Here we look at 9 crystals that contain thallium. Their band gap on the k-point mesh, maximum atomic spin moment and formation energy, given in the table, come from calculations with PBE+U carried out in VASP. A gap below 0.1 eV counts as zero.

| crystal | gap on the k-point mesh (eV) | max. spin moment of an atom (μB) | formation energy (eV/atom) |
|---|---|---|---|
| GaTlFeF6 (P4_2nm) | 3.3 | 3.79 | -2.555 |
| VTlOF4 (P2_1/c) | 3.0 | 0.00 | -2.649 |
| Tl2NiAsO4 (P2_1) | 1.4 | 1.01 | -1.217 |
| LiTl2CoF6 (C2/c) | 1.3 | 3.25 | -2.367 |
| Cr2TlO5 (Pmn2_1) | 0.7 | 2.07 | -1.683 |
| TlNiO2 (P6_3/mmc) | 0.0 | 1.72 | -0.787 |
| EuMgTl (Pnma) | 0.0 | 6.77 | -0.303 |
| Tl4NiF7 (F-43m) | 0.0 | 1.77 | -1.925 |
| Eu2InTl2 (Pbam) | 0.0 | 6.76 | -0.329 |

Averaging the band gap on the k-point mesh over the 4 crystals that contain fluorine gives 1.9 eV, compared with 0.4 eV for the rest. There is a general tendency for the band gap on the k-point mesh to be smaller in crystals whose formation energy is higher, even if not every pair follows it. A case that runs against it is Tl2NiAsO4, whose formation energy of -1.217 eV/atom exceeds the -1.925 eV/atom of Tl4NiF7, while its band gap on the k-point mesh of 1.4 eV is larger than the value for Tl4NiF7, 0.0 eV.